For 9 crystals of two elements I calculated the volume per atom, Debye temperature and minimum direct gap with r2SCAN+rVV10 in VASP. The results are in the table that follows. Mean atomic masses are taken from the formulas, not from the calculations.

\begin{tabular}{lrrrr}
\hline
crystal & mean atomic mass (u) & volume per atom (Å³) & elastic Debye temperature (K) & minimum direct gap (eV) \\
\hline
RuSb2 (Pnnm) & 114.9 & 21.3 & 377.1 & 0.6 \\
RbH (rock salt) & 43.2 & 26.4 & 200.9 & 3.2 \\
InP (wurtzite) & 72.9 & 25.5 & 300.9 & 1.1 \\
CrSi2 (P6\_422) & 36.1 & 11.5 & 852.5 & 0.8 \\
LiCl (rock salt) & 21.2 & 16.3 & 452.7 & 7.4 \\
PbF2 (fluorite) & 81.7 & 17.1 & 228.6 & 5.0 \\
CsH (rock salt) & 67.0 & 31.3 & 145.4 & 2.5 \\
SiGe7 (P-43m) & 67.1 & 22.4 & 396.5 & 0.8 \\
ScN (rock salt) & 29.5 & 11.4 & 921.6 & 1.3 \\
\hline
\end{tabular}

I see a tendency for the Debye temperature to run against the volume per atom: where the volume per atom is larger, the Debye temperature is mostly lower. Not every crystal fits. Compared with PbF2, SiGe7 has a larger volume per atom (22.4 Å³ versus 17.1 Å³) but a higher Debye temperature (396.5 K versus 228.6 K). I find the highest Debye temperature for ScN, 921.6 K, and the lowest Debye temperature for CsH, 145.4 K.